In this example, 14 crystals that contain molybdenum are compared. Their density and formation energy were calculated with PBE, using the unnamed code. It should be kept in mind that the mean atomic mass follows from the formula and is not a result of the calculations.

```
crystal,structure,mean atomic mass (u),density (g/cm³),formation energy (eV/atom)
MoSn2,P6_422,111,9.269,0.1963
W2MoN3,Immm,84,13.670,0.1356
RuMoN,I-4m2,70,9.796,0.0814
WMoS6,Cmmm,59,3.488,-0.0566
Ti2TaNbMo4,P2_1/m,94,9.516,-0.0732
Ti2TaNbMo4,P2/m,94,9.517,-0.0736
Nb3Co7Mo3,R3m,75,9.500,-0.1369
HfMo2,cubic Laves,123,11.337,-0.1688
MoSiGe,Pmn2_1,66,7.192,-0.2972
NiMoP2,P6_3/mmc,54,6.625,-0.6029
ZrTi2Mo3N6,P3m1,47,7.541,-0.8865
MoTe3O12,P4/m,42,5.209,-0.9615
ReMoO6,P6/mmm,47,5.240,-1.7493
HfMoO5,Amm2,51,5.844,-2.4456
```

The lowest formation energy in this set, -2.4456 eV/atom, belongs to HfMoO5, and the highest formation energy, 0.1963 eV/atom, belongs to MoSn2. As a rule, crystals with a higher mean atomic mass are seen to have a higher formation energy as well, although there are exceptions. Not all crystals follow the trend, as HfMo2 and RuMoN show. The mean atomic mass is higher for HfMo2 (123 u versus 70 u), but the formation energy of HfMo2, -0.1688 eV/atom, is lower than that of RuMoN, 0.0814 eV/atom. If only the 3 crystals that contain oxygen are considered, a mean formation energy of -1.7188 eV/atom is obtained, compared with -0.1711 eV/atom for the remaining crystals.